# Crystals of space group R-3m: elastic constant C13, elastic constant C11 and volume per atom

Below are elastic constant C13, elastic constant C11 and volume per atom of 17 crystals of space group R-3m. All values were calculated with MACE-MPA-0+D3(BJ) using MACE.

```
crystal,C13 (GPa),C11 (GPa),volume per atom (Å³)
Y2Te2S,7.38,52,29.4
Bi2Se3,27.39,74,28.3
Bi3SbS6,19.53,75,25.3
Sn2TeS3,27.09,66,25.0
Mg2TeSe,38.74,105,22.5
CuInS2,45.78,79,22.4
Ta2W2O11,25.60,133,16.4
NaN3,24.83,47,15.4
Pb4BiSb3O14,96.00,203,14.5
TaAgN2,92.99,322,13.5
Hf5SiN8,130.99,367,12.1
Li7Au2N3,36.23,142,11.2
Zr3HfO8,214.97,364,11.1
Zn2Al3GaO8,112.64,340,9.8
NaCoO2,59.46,221,9.6
Mg3Zn2O5,94.04,310,9.6
Si5PbN8,100.15,536,9.4
```

As a rule, the entries with higher elastic constants C11 also show higher elastic constants C13. Bi3SbS6 and Sn2TeS3 go against this: Bi3SbS6 has the higher elastic constant C11 (75 GPa against 66 GPa), yet its elastic constant C13 is lower, 19.53 GPa against 27.09 GPa. The same holds for Ta2W2O11 and Bi2Se3. With 133 GPa, Ta2W2O11 has a higher elastic constant C11 than Bi2Se3 at 74 GPa, but its elastic constant C13 of 25.60 GPa is lower than the value of 27.39 GPa found for Bi2Se3. 4 entries contain sulfur. Their elastic constant C13 averages 24.95 GPa, compared with 81.08 GPa for the others. A pair close in elastic constant C11 is Hf5SiN8 and Zr3HfO8 (367 GPa, 364 GPa). Their elastic constants C13 are 130.99 GPa and 214.97 GPa.